# Table of Grüneisen parameter, entropy at 298 K and transverse speed of sound for crystals that contain tellurium

For 14 crystals that contain tellurium, Grüneisen parameter, entropy at 298 K and transverse speed of sound were calculated with PET-OMAD-S using UPET 0.3.1 and are tabulated below.

```
crystal,Grüneisen parameter at 300 K,entropy at 298 K (J/(K·mol of atoms)),transverse speed of sound (km/s)
MgCd2Te3 (P3m1),0.568,45.0,1.5
Mg2TeSe (P-4m2),0.153,37.0,1.7
Tl2Bi2Te3Se (Cm),1.543,54.9,1.4
Cd4TeSe3 (Cm),0.453,44.7,1.6
ZnAl2Te4 (I-4),0.703,39.1,2.0
Zn4TeS3 (P-43m),0.705,32.7,2.5
RbAuTe (P6_3/mmc),1.208,52.8,1.5
Mg4TeSe3 (Cm),0.289,35.6,1.9
BaTe (rock salt),1.662,51.0,1.7
MgTe (wurtzite),0.098,39.1,1.7
AlInCu2Te4 (I-4),0.906,41.0,1.9
Cd4Te3S (Cm),0.457,45.5,1.5
La2PTe (P4/mmm),2.689,42.7,1.8
AgInTe2 (I-42d),1.088,47.1,1.6
```

At 54.9 J/(K·mol of atoms), the entropy at 298 K of Tl2Bi2Te3Se is the highest entropy at 298 K in the table. At 32.7 J/(K·mol of atoms), that of Zn4TeS3 is the lowest entropy at 298 K. On the whole, the entropy at 298 K is lower where the transverse speed of sound is higher. The trend does not hold for BaTe and MgCd2Te3. BaTe has the higher transverse speed of sound, 1.7 km/s against 1.5 km/s, but its entropy at 298 K is higher, 51.0 J/(K·mol of atoms) against 45.0 J/(K·mol of atoms). Averaged over the 4 crystals that contain magnesium, the entropy at 298 K is 39.2 J/(K·mol of atoms). Over the others it is 45.1 J/(K·mol of atoms).